# Crystals of space group R3m that contain antimony compared by minimum direct gaps

For 12 crystals of space group R3m that contain antimony, the minimum direct gaps listed here come from calculations with HSE06, carried out in VASP. All values refer to crystal structures that were relaxed beforehand with PBE. One column stands apart: the mean atomic mass is read off the formula, not obtained from the calculations.

```
crystal      minimum direct gap (eV)  mean atomic mass (u)
AlGa3InSb5                       0.3                 95.98
AlIn3Sb4                         0.5                107.31
AlGa4Sb5                         0.6                 91.47
InAlSb2                          0.9                 96.33
Al2Ga2Sb3As                      1.0                 79.20
Al2SbP                           1.1                 51.67
Al2SbAs                          1.1                 62.66
Al5Sb2P3                         1.2                 47.14
Al7Sb3As4                        1.3                 60.99
Al4SbAs3                         1.4                 56.81
AlBSbAs                          1.8                 58.62
LaScSb2O6                        4.7                 52.34
```

Broadly speaking, a higher mean atomic mass goes hand in hand with a smaller minimum direct gap in this table. Not every crystal follows suit. Although AlBSbAs exceeds Al2SbP in mean atomic mass, with 58.62 u against 51.67 u, its minimum direct gap of 1.8 eV is larger than that of Al2SbP, which is 1.1 eV.

A mean minimum direct gap of 0.6 eV for the 3 crystals that contain indium stands against 1.6 eV for all the others. Of all the crystals listed, LaScSb2O6 has the largest minimum direct gap, namely 4.7 eV, and AlGa3InSb5 the smallest, namely 0.3 eV.